The following density, band gap and lattice parameter a of 16 crystals of space group F-43m come from calculations I ran in GPAW with PW91. Note on the table: the mean atomic mass is taken from the formula and is not a calculated quantity. The densities are likely slightly too low, since PW91 usually gives volumes slightly larger than measured.

```
crystal     density (g/cm³)  band gap (eV)  mean atomic mass (u)  a (Å)
TaNbW2               15.717            0.0                 160.4  6.472
Cu2AgSn               8.899            0.0                  88.4  6.415
Li2HgSn               6.891            0.0                  83.3  6.848
Li2AuSn               7.804            0.0                  82.4  6.546
Li2AgSn               5.569            0.0                  60.1  6.595
SrZrTiPbO6            6.599            2.5                  53.0  8.110
HfSiO4                3.164            4.8                  45.1  8.281
SrCaZrTiO6            4.624            2.5                  36.3  8.047
MgZnGa4O8             5.427            2.6                  35.5  8.470
ZnBe4Ag               5.521            0.0                  34.9  6.315
ZnBe4Pd               5.807            0.0                  34.6  6.195
ZrSiO4                2.143            4.9                  30.6  8.283
ZnBe4Cu               4.809            0.0                  27.5  6.108
MnZnBe4               4.532            0.0                  26.1  6.120
TiSiO4                1.841            4.0                  23.3  7.963
SiCO4                 2.114            5.8                  17.3  6.890
```

I see a general tendency for band gap and lattice parameter a to increase together. The tendency does not hold for SiCO4 and MgZnGa4O8. Although SiCO4 has the larger band gap, 5.8 eV compared with 2.6 eV, its lattice parameter a of 6.890 Å is smaller than the 8.470 Å of MgZnGa4O8.